This report covers 12 crystals of three elements. Their elastic constant C12 and volume per atom were obtained from PBEsol calculations carried out with the unnamed code.

```
crystal            C12 (GPa)  volume per atom (Å³)
GaInO3 (R-3)          159.99                 11.17
Cd4HgTe5 (I-4)         31.76                 34.22
AlCoCu2 (P4mm)        173.13                 11.48
YGaN2 (P4/mmm)         70.62                 12.44
InAgSe2 (P-4m2)        35.68                 27.26
HfCdO3 (R3c)          158.39                 12.66
Hf2AgSb3 (P-4m2)       97.19                 22.08
AlGaNi2 (Heusler)     160.89                 11.76
WMoB (P3m1)           151.03                 12.68
LaGaRu (P4/nmm)        67.62                 22.08
Ti2Ni3S2 (R-3m)       100.81                 13.02
ScAlN2 (R-3m)         127.60                  9.73
```

The elastic constant C12 and the volume per atom broadly run against each other here. Where the elastic constant C12 is higher, the volume per atom is mostly smaller. Compare AlGaNi2 with ScAlN2. Although AlGaNi2 has a higher elastic constant C12 (160.89 GPa versus 127.60 GPa), its volume per atom is larger (11.76 Å³ versus 9.73 Å³). Another exception appears when WMoB is compared with YGaN2. Although WMoB has the higher elastic constant C12 of the two (151.03 GPa versus 70.62 GPa), its volume per atom of 12.68 Å³ is larger than the value of 12.44 Å³ found for YGaN2. Among these crystals, Cd4HgTe5 has the lowest elastic constant C12, 31.76 GPa, while AlCoCu2 has the highest elastic constant C12, 173.13 GPa. If we split the table into the 3 crystals that contain aluminium and the rest, the mean elastic constant C12 comes out at 153.87 GPa and 97.01 GPa respectively.